### Crystals that contain oxygen: calculated mean nearest-neighbour distance and longitudinal speed of sound

For 13 crystals that contain oxygen, we calculated the mean nearest-neighbour distance and longitudinal speed of sound with SevenNet-0, using SevenNet, and collect the results in the following table.

```
crystal	structure	mean nearest-neighbour distance (Å)	longitudinal speed of sound (km/s)
Ba3SrIn4O10	P1	2.2304	4.92
KNaTaNbO6	Pmmm	2.1704	7.54
NaBiO3	R3c	2.1702	4.74
Ba4TiTa2FeO12	I4/mmm	2.1514	5.63
ZrHfTa2O8	Pm	2.0539	4.56
MgZn6CdO8	Cm	2.0118	5.73
TiNbV2O8	Immm	1.9792	8.05
MgAl3GaCdO8	R3m	1.9644	7.41
MgCuO2	Pm	1.9581	5.49
MgTa2O6	P-42_1m	1.9387	6.02
InCuO2	P6_3/mmc	1.9386	5.18
Ta2VMoO8	Cm	1.9305	5.42
CdSi2GeO7	C2	1.7148	7.03
```

At the two ends of the range in mean nearest-neighbour distance are Ba3SrIn4O10, with 2.2304 Å, and CdSi2GeO7, with 1.7148 Å. Knowing the mean nearest-neighbour distance of a crystal in this set tells one little about its longitudinal speed of sound. KNaTaNbO6 and Ba4TiTa2FeO12 have nearly the same mean nearest-neighbour distance (2.1704 Å and 2.1514 Å), but their longitudinal speed of sound differs clearly: 7.54 km/s for KNaTaNbO6 and 5.63 km/s for Ba4TiTa2FeO12.